We calculated the mean nearest-neighbour distance, formation energy and maximum zone-centre phonon frequency without LO shift of 9 crystals of space group I-4m2 using SevenNet-l3i5 as implemented in SevenNet. The table below collects the values.

| crystal | mean nearest-neighbour distance (Å) | formation energy (eV/atom) | max. phonon at Γ, no LO shift (cm⁻¹) |
|---|---|---|---|
| B7SbN6 | 1.627 | −0.76 | 1115.66 |
| ZrTiO4 | 2.003 | −3.16 | 637.23 |
| ScNbO4 | 2.020 | −2.98 | 633.59 |
| KScAg4O4 | 2.109 | −0.92 | 589.58 |
| Si9C | 2.256 | 0.15 | 624.98 |
| ZrHfNiSi2 | 2.552 | −0.54 | 494.08 |
| WMoGe | 2.599 | 0.54 | 230.88 |
| GeSb2S4 | 2.721 | −0.15 | 217.23 |
| GeSb2Se4 | 2.835 | −0.18 | 143.78 |

The highest formation energy belonged to WMoGe (0.54 eV/atom), the lowest to ZrTiO4 (−3.16 eV/atom). The mean nearest-neighbour distance and the formation energy tended to go up together in this table. The tendency did not hold for ScNbO4 and B7SbN6. Although ScNbO4 had the larger mean nearest-neighbour distance, 2.020 Å against 1.627 Å, its formation energy was lower (−2.98 eV/atom against −0.76 eV/atom). For the 3 crystals that contain oxygen, the average formation energy was −2.35 eV/atom. The remaining crystals averaged −0.16 eV/atom.